The minimum optical phonon frequency, lattice parameter a and maximum zone-centre phonon frequency without LO shift of 12 crystals of space group P2/m are given in the table. All of them were obtained from calculations with PET-MAD-S 1.6+D3(BJ) in UPET.

```
crystal      min. optical phonon at Γ (cm⁻¹)  a (Å)  max. phonon at Γ, no LO shift (cm⁻¹)
YSc2AlN4                             -136.41  5.517                                704.31
YSc2GaN4                             -105.25  5.558                                677.07
ScAg2AsS4                            -102.41  6.506                                297.49
SbAsTeSe2                             -78.60  6.968                                217.25
ZrPtSn2Se8                            -58.79  6.103                                238.30
BiSbTe3                                39.15  7.474                                168.33
CaCdI4                                 45.78  6.937                                210.94
Na3Li3I2Cl4                            46.74  6.916                                298.51
ScSbTeSe2                              57.67  6.994                                258.09
Hf3TiS8                                60.57  5.813                                338.49
MgZnCl4                                96.08  5.770                                334.24
YSc2InN4                              128.08  5.626                                628.33
```

The lattice parameter a does not follow the minimum optical phonon frequency in any obvious way in this set. Look at YSc2AlN4 -136.41 cm⁻¹, YSc2GaN4 -105.25 cm⁻¹, YSc2InN4 128.08 cm⁻¹, where just one element goes down the periodic table within its group. The minimum optical phonon frequency increases throughout. YSc2InN4 has the highest minimum optical phonon frequency in the table, at 128.08 cm⁻¹. The lowest minimum optical phonon frequency belongs to YSc2AlN4, at -136.41 cm⁻¹. One point about the table: the negative entries are imaginary frequencies, written with a minus sign. If any are present, the structure is not stable in its current form.